Using PET-OMat-S+D3(BJ) in UPET, we computed the density, bulk modulus, Young's modulus and maximum zone-centre phonon frequency without LO shift of 9 crystals that contain tellurium. The table summarizes these results.

```
crystal      structure  density (g/cm³)  bulk modulus (GPa)  Young's modulus (GPa)  max. phonon at Γ, no LO shift (cm⁻¹)
InSb3Te4Se2         Pm             6.54                  41                  46.82                                   174
In2Te5            I4/m             6.14                  24                  39.43                                   187
WMoTe2S2            Cm             7.75                  49                  69.67                                   397
Sb2Te3            Pnma             6.54                  28                  26.81                                   167
WMoTe4            C2/m             8.99                  52                  87.69                                   278
Mg6TeS5             C2             2.53                  55                  45.09                                   355
BiSb5Te6Se3         Cm             6.64                  27                  39.64                                   176
Ga2Sb2Te3S3         Cm             5.26                  25                  33.21                                   324
MoTeSe           P-6m2             7.67                  55                  86.21                                   337
```

WMoTe4 has the highest Young's modulus in the table, at 87.69 GPa. Sb2Te3 has the lowest, at 26.81 GPa. A higher bulk modulus usually goes with a higher Young's modulus in this set. Sb2Te3 and In2Te5 run against this trend. Sb2Te3 has the higher bulk modulus (28 GPa against 24 GPa). Yet its Young's modulus is lower (26.81 GPa against 39.43 GPa). For the 3 crystals that contain molybdenum, the Young's modulus averages 81.19 GPa. For the others, it averages 38.50 GPa.